**Volume per atom and density of crystals of space group I4/mmm**

MACE 0.3.16 was used with MACE-MPA-0 for all entries. The table holds volume per atom and density. It covers 11 crystals of space group I4/mmm.

```
crystal,volume per atom (Å³),density (g/cm³)
Hf2TiO6,10.41,8.9
Hf2TiC2O,11.62,10.6
ScCo2Si2,13.66,5.3
IrRe3,14.81,21.0
CeNi2Si2,15.61,6.7
YAu2Si2,18.80,9.5
La2PO2,20.16,5.6
BaAl4,23.71,3.4
K4Br2O,32.24,2.4
Ba2ZrTe4,39.00,5.3
Cs2PdI6,45.00,4.6
```

IrRe3 has the highest density in the table, at 21.0 g/cm³. K4Br2O has the lowest, at 2.4 g/cm³. The density tends to go against the volume per atom. Crystals whose volume per atom is larger mostly have a density that is lower. An exception is IrRe3 compared with Hf2TiO6. Its volume per atom is larger: 14.81 Å³ versus 10.41 Å³. Its density is higher: 21.0 g/cm³ versus 8.9 g/cm³. IrRe3 has the larger volume per atom. Yet it is the denser of the two. The reason is atomic mass. Its atoms weigh 188 u on average, against 56 u for Hf2TiO6. Density is mean atomic mass over volume per atom. The heavier atoms more than make up for the extra volume.